### Table of ionisation energy, minimum direct gap, electron affinity and surface energy for films that contain potassium

This table holds calculated ionisation energy, minimum direct gap, electron affinity and surface energy for 16 films that contain potassium. The method is PBE, the program GPAW 26.7.0.

```
crystal	crystal structure	film	ionisation energy (eV)	minimum direct gap (eV)	electron affinity (eV)	surface energy (J/m²)
K2SiF6(110)	Fm-3m	11.7 Å	8.26	6.7	1.569	0.17
CsKPtBr3Cl3(11-20)	R3m	7.5 Å	6.61	1.9	4.734	0.07
KBH4(110)	F-43m	11.9 Å	6.46	5.2	1.211	0.21
K5Br2Cl3(100)	C2/m	19.9 Å	6.29	3.8	2.537	0.29
KYC4(010)	C2/m	3.9 Å	5.90	3.1	2.827	0.42
RbKIBr(110)	P4/mmm	10.6 Å	5.74	4.0	1.736	0.09
K3BrCl2(11-20)	P-6m2	6.7 Å	5.63	4.0	1.679	0.23
K4NaCl5(100)	C2/m	6.4 Å	4.97	3.0	1.953	0.42
Rb2KScH6(110)	Fm-3m	9.7 Å	4.70	2.7	2.038	0.28
CsKTe3(110)	Cmc2_1	13.9 Å	4.31	0.7	3.639	0.13
KIn2AgSe2(11-20)	P-3m1	4.1 Å	4.30	1.0	3.373	0.23
KMgSb(100)	P4/nmm	19.4 Å	3.65	1.0	2.614	0.42
RbKAu2(110)	Heusler	8.7 Å	3.61	1.0	2.902	0.16
KNaTe(001)	Pnma	18.7 Å	3.57	1.8	1.744	0.27
K2Sn2SbAs(11-20)	P3m1	6.5 Å	3.35	0.6	2.802	0.30
RbKH2(11-20)	R-3m	6.2 Å	3.27	2.3	1.136	0.28
```

Of all entries, CsKPtBr3Cl3(11-20) has the largest electron affinity (4.734 eV) and RbKH2(11-20) the smallest (1.136 eV). As a rule, where the electron affinity is larger, the minimum direct gap is smaller. CsKPtBr3Cl3(11-20) and K2Sn2SbAs(11-20) run against this: CsKPtBr3Cl3(11-20) has the larger electron affinity (4.734 eV against 2.802 eV), yet its minimum direct gap is larger (1.9 eV against 0.6 eV). One more counterexample is given by KYC4(010) and KNaTe(001). The electron affinity of KYC4(010), 2.827 eV, is larger than the 1.744 eV of KNaTe(001), yet the minimum direct gap of KYC4(010), 3.1 eV, is larger than the 1.8 eV of KNaTe(001). The 3 crystals that contain hydrogen have a mean electron affinity of 1.462 eV, the others one of 2.624 eV. Similar electron affinity does not mean similar minimum direct gap: KYC4(010) and K2Sn2SbAs(11-20) have 2.827 eV and 2.802 eV, but 3.1 eV and 0.6 eV.